For 6 crystals that contain nitrogen, we calculated the band gaps with HSEsol as implemented in the unnamed code. The calculations used structures that had previously been relaxed with PBEsol. The mean atomic mass follows from the formula alone and does not come from the calculations.

```
crystal  structure  mean atomic mass (u)  band gap (eV)
GaAlN2      P4/mmm                  31.2          2.400
Zn3BN3      P4/mmm                  35.6          0.000
Co4N         Pm-3m                  49.9          0.000
Sn3N4       P6_3/m                  58.9          1.296
Sn3N4        I-43d                  58.9          1.269
Sn3N4        Fd-3m                  58.9          1.576
```

For these crystals, knowing the band gap says little about the mean atomic mass.